**Calculated band gap and bulk modulus of crystals of space group Cmmm**

Calculations with PBE in GPAW supply the band gap and bulk modulus of the 6 crystals of space group Cmmm gathered in the following table.

```
crystal   band gap (eV)  bulk modulus (GPa)
Cs4HI2F            2.92                   9
RbK3F4             5.80                  28
RbNa3F4            5.38                  37
YSc2InN4           0.81                 178
Zr3GeO8            2.27                 198
NbW                0.00                 235
```

As a rule, the band gap tends to be smaller where the bulk modulus is higher. One exception is RbK3F4: its bulk modulus is higher than that of Cs4HI2F (28 GPa against 9 GPa), yet its band gap, 5.80 eV, is larger than that of Cs4HI2F, 2.92 eV. On average, the band gap is 4.70 eV for the 3 crystals that contain fluorine, against 1.03 eV for the rest. Of the crystals listed, RbK3F4 has the largest band gap, 5.80 eV, and NbW the smallest, 0.00 eV. Calculations with PBE usually give band gaps smaller than those measured.